The table below lists the distance to the site's neighbours and maximum atomic spin moment of 15 point defects in crystals that contain silicon, all calculated with PBEsol in GPAW 26.7.0.

```
crystal	crystal structure	defect	mean distance to neighbours (Å)	max. spin moment of an atom (μB)
MnSi	P2_13	25% Zn	2.607	1.34
SiGe3O8	C2	6.25% Cl	2.501	0.22
CoMoSi	half-Heusler	25% Ru	2.471	0.00
CaMnSi	P4/nmm	12.5% Al	2.469	2.03
Si2Ge3Sn	Imm2	V-doped, cell of 30 atoms	2.456	1.13
SiGe2	F222	Mn-doped, −1% biaxial strain in the (110) plane, cell of 30 atoms	2.401	3.05
Si3GeO8	Cmmm	Bi-doped, cell of 48 atoms	2.102	0.23
SiO2	P4_12_12	Bi-doped, cell of 24 atoms	2.098	0.18
Ge2SiN4	P1	In-doped, cell of 28 atoms	2.049	0.07
ZnSiO3	Ibam	25% In	2.026	0.15
Si3Ge3N8	Pm	6.25% O	1.876	0.20
TiSiO4	F-43m	25% Ta	1.847	0.23
Si3N4	P6_3/m	C-doped, cell of 28 atoms	1.818	0.22
SrSi6N8	Imm2	12.5% C	1.793	0.21
Y2Si2O7	C2/m	16.7% Al	1.761	0.23
```

The maximum atomic spin moment ranged from 0.00 μB for CoMoSi with 25% Ru to 3.05 μB for Mn-doped SiGe2, so these two crystals had the smallest and the largest maximum atomic spin moment in the set. No clear connection between the distance to the site's neighbours and the maximum atomic spin moment was found in this set. A nearly equal distance to the site's neighbours did not mean a similar maximum atomic spin moment: CoMoSi with 25% Ru (2.471 Å) and CaMnSi with 12.5% Al (2.469 Å) gave a maximum atomic spin moment of 0.00 μB and 2.03 μB, respectively.